For 11 crystals that contain nickel we calculated the density and mean nearest-neighbour distance with TPSS in VASP 6.6.1, and the table collects the results. Keep in mind that the mean atomic mass comes from the formula, not from the calculations.

```
crystal	density (g/cm³)	mean nearest-neighbour distance (Å)	mean atomic mass (u)
NiAu2Sn (Heusler)	14.077	2.80	142.8
NiBi (NiAs type)	11.546	2.65	133.8
Al2NiRu (P4/mmm)	7.034	2.54	53.4
Al2NiRu (I4/mmm)	7.026	2.53	53.4
NiSe (NiAs type)	7.497	2.49	68.8
Al3NiPt (P3m1)	7.463	2.48	66.9
NiAs (NiAs type)	7.828	2.43	66.8
Ni2SeS (R-3m)	6.714	2.38	57.1
NiPdSiGe (Pmn2_1)	7.841	2.37	66.5
NiCu2 (fluorite)	7.791	2.34	61.9
CoNiIrSi6 (I4mm)	6.500	2.33	53.2
```

The density spans from 6.500 g/cm³ for CoNiIrSi6 up to 14.077 g/cm³ for NiAu2Sn. Roughly speaking, the crystals that have the higher mean atomic mass are also the ones with the higher density, though there are exceptions. NiSe and NiPdSiGe go against the trend. NiSe has the higher mean atomic mass of the two (68.8 u versus 66.5 u), but its density of 7.497 g/cm³ is lower than the 7.841 g/cm³ we get for NiPdSiGe. Here NiSe has heavier atoms than NiPdSiGe and is still less dense. The explanation is the volume: each atom of NiSe takes 15.24 Å³, each atom of NiPdSiGe only 14.07 Å³. Density is mean atomic mass divided by volume per atom, so nothing else is needed. Look also at Al3NiPt and NiCu2. Here Al3NiPt has the higher mean atomic mass, 66.9 u against 61.9 u, while its density, at 7.463 g/cm³, is lower than that of NiCu2, which is 7.791 g/cm³. You might expect Al3NiPt to be denser than NiCu2, given its heavier atoms. But they take up more room, 14.89 Å³ per atom compared with 13.20 Å³, and since density is mean atomic mass over volume per atom, this decides it.